The following table holds outward shift of the neighbours and defect formation energy of 14 scandium vacancies, as computed with PBEsol in VASP.

| crystal | crystal structure | defect | mean outward shift of neighbours (Å) | defect formation energy (eV) |
|---|---|---|---|---|
| LiScO2 | I4_1/amd | Sc vacancy, cell of 31 atoms | 0.11 | 13.6 |
| Y2Sc2AlN5 | R3m | Sc vacancy (site 1 of 2), cell of 29 atoms | 0.16 | 9.9 |
| Sc3GaInN5 | Cm | Sc vacancy (site 3 of 3), cell of 29 atoms | 0.14 | 9.2 |
| ScInN2 | P-3m1 | Sc vacancy (site 1 of 2), cell of 35 atoms | 0.16 | 9.2 |
| ScAlN2 | Cm | Sc vacancy (site 3 of 3), cell of 35 atoms | 0.10 | 8.7 |
| ScAl2InN4 | P2/m | Sc vacancy, cell of 31 atoms | 0.12 | 8.2 |
| ScTaC2 | Pmmn | Sc vacancy, cell of 31 atoms | 0.05 | 7.8 |
| LaLuSc2Se6 | P3m1 | Sc vacancy (site 2 of 2), cell of 29 atoms | 0.02 | 5.8 |
| ScTaInC | P6_3mc | Sc vacancy, +0.8% biaxial strain in the (0001) plane, cell of 31 atoms | 0.09 | 4.7 |
| Sc2Ni2SnTe | R3m | Sc vacancy (site 1 of 2), cell of 23 atoms | −0.02 | 3.3 |
| ScHfSi | P6_3/mmc | Sc vacancy, cell of 35 atoms | −0.17 | 1.9 |
| ScPd3 | Cu3Au type | Sc vacancy, cell of 31 atoms | −0.03 | 1.9 |
| ScAlAg2 | Heusler | Sc vacancy, cell of 31 atoms | −0.38 | 1.7 |
| Li2ScAg2 | C2/m | Sc vacancy, cell of 29 atoms | −0.15 | 1.0 |

The outward shift of the neighbours and the defect formation energy tend to rise together here: a larger outward shift of the neighbours usually comes with a higher defect formation energy. Compare the Sc vacancy in ScInN2 with the Sc vacancy in LiScO2: the outward shift of the neighbours of the Sc vacancy in ScInN2 is larger (0.16 Å against 0.11 Å), and still its defect formation energy is lower, at 9.2 eV against 13.6 eV. Mean outward shift of the neighbours: 0.14 Å for the 5 crystals that contain nitrogen, −0.05 Å for all others.

Defect energies refer to neutral defects, with atoms exchanged with the pure elements.